Overview of distance to the site's neighbours, change in volume per atom and maximum gap near the Fermi level in sulfur-doped crystals

The table lists the distance to the site's neighbours, change in volume per atom and maximum gap near the Fermi level of 7 sulfur-doped crystals, calculated with PBEsol in VASP.

\begin{tabular}{lrrrrr}
\hline
crystal & crystal structure & defect & mean distance to neighbours (Å) & change in volume (\%) & max. gap near the Fermi level (eV) \\
\hline
Al4SbAs2P & Pmm2 & S-doped, cell of 32 atoms & 2.4517 & -0.376 & 0.5 \\
CsLaAsCl & R3m & S-doped, cell of 28 atoms & 2.9092 & -0.619 & 1.5 \\
GaP & zinc blende & S-doped, cell of 32 atoms & 2.4341 & 0.282 & 1.3 \\
Zn4CdSe5 & R3m & S-doped, cell of 30 atoms & 2.4482 & -0.880 & 1.0 \\
Si2GeN4 & Pm & S-doped, cell of 28 atoms & 2.1925 & 4.595 & 1.7 \\
ZrSe2 & Pca2\_1 & S-doped, cell of 24 atoms & 2.6839 & -1.053 & 0.5 \\
GaAl3N4 & P-43m & S-doped, cell of 32 atoms & 2.2533 & 3.900 & 2.5 \\
\hline
\end{tabular}

As a rule, the change in volume per atom falls as the distance to the site's neighbours rises, although individual crystals deviate. One exception is S-doped Al4SbAs2P compared with S-doped Zn4CdSe5. Its distance to the site's neighbours of 2.4517 Å exceeds the 2.4482 Å of S-doped Zn4CdSe5, while its change in volume per atom of -0.376 % is larger than the -0.880 % of S-doped Zn4CdSe5. Of the crystals in the table, S-doped CsLaAsCl has the largest distance to the site's neighbours, at 2.9092 Å, and S-doped Si2GeN4 has the smallest distance to the site's neighbours, at 2.1925 Å.